For 7 silicon-doped crystals, the maximum gap near the Fermi level, distance to the site's neighbours and change in volume per atom were obtained from PBE calculations carried out with GPAW, and the results are collected in the following table.

```
crystal    crystal structure                                                                defect  max. gap near the Fermi level (eV)  mean distance to neighbours (Å)  change in volume (%)
AlH3                    R-3c  Si-doped, −1.6% biaxial strain in the (0001) plane, cell of 64 atoms                                 1.8                           1.6192                 1.707
BAs              zinc blende                                            Si-doped, cell of 54 atoms                                 1.1                           2.2948                 1.794
Al3Ga4As7                 Cm                                            Si-doped, cell of 28 atoms                                 0.6                           2.4492                 0.512
AlGa2As3               I-4m2                                            Si-doped, cell of 30 atoms                                 0.5                           2.4363                 0.484
GaAlAs2                I-4m2                                            Si-doped, cell of 32 atoms                                 0.5                           2.4443                 0.350
GaBAs2                 P-4m2                                            Si-doped, cell of 32 atoms                                 0.4                           2.4395                 3.025
RbGa3                  I-4m2                                            Si-doped, cell of 24 atoms                                 0.2                           2.5422                 0.180
```

Among the crystals in the table, Si-doped AlH3 has the largest maximum gap near the Fermi level, at 1.8 eV, while Si-doped RbGa3 has the smallest, at 0.2 eV. As a rule, those crystals whose maximum gap near the Fermi level is larger have a distance to the site's neighbours that is smaller. Not every pair follows the trend. Si-doped Al3Ga4As7, whose maximum gap near the Fermi level is larger than that of Si-doped GaBAs2 (0.6 eV versus 0.4 eV), has a distance to the site's neighbours of 2.4492 Å, which is larger than the 2.4395 Å found for Si-doped GaBAs2.